Calculated median optical transition energy and band gap for 9 crystals that contain tin follow. Method: HSE06, program: VASP.

| crystal | median optical transition energy (eV) | band gap (eV) |
|---|---|---|
| ZrSnPb2O6 (P4/mmm) | 7.644 | 3.586 |
| Ba3SnO4 (Amm2) | 8.414 | 2.483 |
| SrSnO3 (I4/mcm) | 11.070 | 3.499 |
| Ba2SnO4 (I4/mmm) | 10.543 | 4.432 |
| GeSnO3 (cubic perovskite) | 6.165 | 3.032 |
| Ti2SnPbO6 (I4mm) | 7.829 | 2.397 |
| MgSn2SeS2 (I4/mmm) | 3.693 | 0.839 |
| Sr2ZrSnO6 (P4/mmm) | 10.779 | 4.360 |
| ZnSnP2 (I-42d) | 5.038 | 1.713 |

At the top of the band gap range is Ba2SnO4 with 4.432 eV. At the bottom is MgSn2SeS2 with 0.839 eV. A larger band gap generally goes with a higher median optical transition energy, though not in every case. The tendency does not hold for ZrSnPb2O6 and Ba3SnO4. Despite a larger band gap (3.586 eV against 2.483 eV), ZrSnPb2O6 has a lower median optical transition energy, 7.644 eV against 8.414 eV.

These calculations do not show whether every one of these crystals can be made. Some exist only on paper.